Table of crystals of space group P4/mmm: elastic constant C11, mean nearest-neighbour distance, elastic constant C33 and elastic constant C13

Calculated elastic constant C11, mean nearest-neighbour distance, elastic constant C33 and elastic constant C13 are given for 12 crystals of space group P4/mmm. The calculations were done with PET-OMat-S in UPET.

```
crystal,C11 (GPa),mean nearest-neighbour distance (Å),C33 (GPa),C13 (GPa)
VCrN2,409,2.05,537.6,133.31
SrMnNO2,170,2.11,205.7,63.52
TiCrPb2O6,217,2.12,224.0,121.23
ZrCrCN,360,2.17,548.1,90.53
NbWC2,518,2.22,648.8,152.91
MnFe2Co9,174,2.49,182.2,94.75
Cr2CoPd,390,2.51,316.5,131.07
TiNbCo6,277,2.53,275.3,160.48
Ti4Co4NiRu,259,2.54,280.1,105.33
TiTaSi2,190,2.56,324.4,41.45
TiAl2Mo,226,2.75,175.3,106.27
GaTlAs2,72,2.92,96.4,21.68
```

At the top of the range in elastic constant C13 stands TiNbCo6, with 160.48 GPa. At the bottom stands GaTlAs2, with 21.68 GPa. Crystals with a higher elastic constant C13 mostly have a higher elastic constant C11 as well. This is a tendency, not a strict rule. One exception is TiCrPb2O6 compared with ZrCrCN: TiCrPb2O6 has the higher elastic constant C13 of the two (121.23 GPa against 90.53 GPa), yet its elastic constant C11 is lower (217 GPa against 360 GPa). TiNbCo6 and VCrN2 also go against the tendency. TiNbCo6 has the higher elastic constant C13 (160.48 GPa against 133.31 GPa). Yet its elastic constant C11 is lower than that of VCrN2: 277 GPa against 409 GPa.